The following 12 crystals of space group P-43m that contain antimony are listed with their band gaps, as calculated with r2SCAN in the program GPAW. Structural relaxation was done beforehand with PBEsol, a different method from that of the calculations themselves. The mean atomic mass requires no calculation beyond the formula, so it is not a computed result.

| crystal | mean atomic mass (u) | band gap (eV) |
|---|---|---|
| Al3SbAs4 | 62.8 | 0.00 |
| Ga4SbAs3 | 78.2 | 0.48 |
| Ga3InSb4 | 101.4 | 0.21 |
| AlGa3Sb4 | 90.4 | 0.77 |
| Al4SbP3 | 40.3 | 0.86 |
| Ga4Sb3As | 89.9 | 0.17 |
| Zr4Co4Bi3Sb | 112.4 | 1.16 |
| Al4Sb3As | 68.5 | 1.16 |
| Ga3SbN4 | 48.4 | 0.00 |
| Al4Sb3P | 63.0 | 1.22 |
| In4Sb3As | 112.4 | 0.00 |
| Zr4Co4BiSb3 | 97.9 | 1.20 |

The series Al4Sb3As 1.16 eV, Ga4Sb3As 0.17 eV, In4Sb3As 0.00 eV differs only in one element, taken from successive rows of the same group. The band gap falls with each step. There is no obvious connection here between the band gap and the mean atomic mass. Grouping the table shows a mean band gap of 0.33 eV among the 5 crystals that contain gallium and of 0.80 eV among the remainder. A similar band gap does not guarantee a similar mean atomic mass. Al4Sb3P (1.22 eV) and Zr4Co4BiSb3 (1.20 eV) are close in band gap, yet their mean atomic mass is 63.0 u and 97.9 u.